For 15 crystals that contain chromium, the volume per atom and formation energy were calculated with PBE+U in VASP and are given below.

| crystal | structure | volume per atom (Å³) | formation energy (eV/atom) |
|---|---|---|---|
| Mg3Cr8NiO16 | Cm | 10.8 | -2.49 |
| Sr3CaCr4O12 | Pm | 11.5 | -2.59 |
| Li2CrO2F | C2/m | 9.0 | -2.67 |
| BaCr2Sb2O8 | R-3 | 14.7 | -2.14 |
| V2CrFe3O8 | R-3m | 11.3 | -2.00 |
| La3CrAl5O14 | C2 | 12.6 | -3.44 |
| PrYCr2O6 | Imm2 | 11.8 | -3.14 |
| VCrO3 | R3c | 10.5 | -2.44 |
| TaCrO4 | I4_1md | 11.3 | -2.95 |
| CrNiBi2O6 | C2/c | 12.3 | -1.67 |
| Cr3CoO7 | R-3 | 11.4 | -1.84 |
| CaCr2Ge2O8 | P-3c1 | 15.1 | -2.24 |
| Na2CrO2F | P-3m1 | 11.2 | -2.47 |
| Ba2Sr3Cr5O15 | P4mm | 12.1 | -2.55 |
| CsCrCdF6 | Imma | 18.1 | -2.92 |

The largest volume per atom belongs to CsCrCdF6 and the smallest volume per atom to Li2CrO2F. Volume per atom and formation energy show no consistent trend with respect to each other here.